Maximum atomic spin moment and maximum gap near the Fermi level for a set of chlorine-doped crystals

PBE calculations performed in CP2K provide the maximum atomic spin moment and maximum gap near the Fermi level of the 8 chlorine-doped crystals collected here. The calculations were performed on structures relaxed beforehand with PBEsol.

| crystal | crystal structure | defect | max. spin moment of an atom (μB) | max. gap near the Fermi level (eV) |
|---|---|---|---|---|
| Cs6ZnSnS6 | Cm | Cl-doped, cell of 28 atoms | 0.447 | 0.8 |
| NbVO5 | Cc | Cl-doped, cell of 28 atoms | 0.817 | 1.4 |
| LiO | P-62m | Cl-doped, cell of 36 atoms | 0.091 | 2.1 |
| HfTiO4 | Pmn2_1 | Cl-doped, cell of 24 atoms | 0.437 | 3.0 |
| Ta2O5 | Pbam | Cl-doped, cell of 28 atoms | 0.338 | 3.1 |
| ZrO2 | P4_2/nmc | Cl-doped, cell of 24 atoms | 0.504 | 3.3 |
| Si2N2O | Cmc2_1 | Cl-doped, cell of 30 atoms | 0.410 | 3.6 |
| LuScSi2O7 | C2 | Cl-doped, cell of 33 atoms | 0.511 | 3.9 |

With 0.817 μB, Cl-doped NbVO5 has the largest maximum atomic spin moment of all entries, whereas the maximum atomic spin moment of Cl-doped LiO, 0.091 μB, is the smallest. Maximum gap near the Fermi level and maximum atomic spin moment do not appear to be related in any clear way here.